Using the unnamed code at the r2SCAN+SOC level, we have calculated the density and mean nearest-neighbour distance of 7 crystals that contain gallium, and the table below sets them side by side. We should add that the mean atomic mass does not come from the calculations, since it is fixed by the chemical formula alone.

| crystal | structure | mean atomic mass (u) | density (g/cm³) | mean nearest-neighbour distance (Å) |
|---|---|---|---|---|
| Al3GaP4 | P-43m | 34 | 2.8 | 2.37 |
| GaAuSnS4 | I-4 | 73 | 5.2 | 2.34 |
| Ga7Sb3As4 | R3 | 82 | 5.4 | 2.50 |
| GaSb | zinc blende | 96 | 5.5 | 2.66 |
| Nb2GaC | R3m | 67 | 7.7 | 2.34 |
| LaGa3Pt | I4mm | 109 | 9.0 | 2.63 |
| GaIr | Pnma | 131 | 14.3 | 2.52 |

We can see a general tendency here: where the mean atomic mass is higher, the mean nearest-neighbour distance is mostly larger as well. The tendency does not hold for GaIr and GaSb. With a higher mean atomic mass (131 u against 96 u), GaIr still has a smaller mean nearest-neighbour distance (2.52 Å against 2.66 Å).